Each row is one of 12 films with (001) faces that contain silver. The columns hold the density of states near the Fermi level, mean nearest-neighbour distance and work function. We calculated them in the unnamed plane-wave code with r2SCAN.

| crystal | crystal structure | film | DOS within 0.2 eV of the Fermi level (states/eV per atom) | mean nearest-neighbour distance (Å) | work function (eV) |
|---|---|---|---|---|---|
| Al3Cu2Ag(001) | – | 13 Å, Ag at the surface | 0.26 | 2.5543 | 4.17 |
| ZrHfAg(001) | – | 12 Å, Hf at the surface | 1.45 | 2.9760 | 3.85 |
| Ag2Au(001) | – | 12 Å, Au at the surface | 0.24 | 2.8292 | 5.01 |
| Ag(001) | – | 10 Å, Ag at the surface | 0.25 | 2.8674 | 4.15 |
| Fe2Ag3(001) | – | 10 Å, Fe at the surface | 0.83 | 2.7769 | 4.32 |
| Ag2Pt(001) | – | 12 Å, Pt at the surface | 0.54 | 2.8292 | 5.83 |
| Al5Ag(001) | P2/m | 6.9 Å | 0.49 | 2.8329 | 4.10 |
| CuAg2(001) | – | 12 Å, Cu at the surface | 0.25 | 2.7091 | 4.27 |
| Cu2Ag2SnSb(001) | – | 13 Å, Sb at the surface | 0.34 | 2.7085 | 4.79 |
| Zr2Ag(001) | I4/mmm | 17.9 Å | 0.99 | 3.0038 | 3.73 |
| ZrAg(001) | P4/nmm | 6.5 Å | 1.98 | 2.8819 | 3.90 |
| InCu2Ag2Sn(001) | – | 13 Å, In at the surface | 0.44 | 2.7050 | 4.35 |

Crystals with a larger mean nearest-neighbour distance tend to have a smaller work function. Ag2Pt(001) and Al3Cu2Ag(001) break the pattern. Ag2Pt(001) has the larger mean nearest-neighbour distance, at 2.8292 Å against 2.5543 Å. Its work function, 5.83 eV, is larger than the 4.17 eV of Al3Cu2Ag(001). Of all crystals here, Ag2Pt(001) has the largest work function: 5.83 eV. Zr2Ag(001) has the smallest work function: 3.73 eV.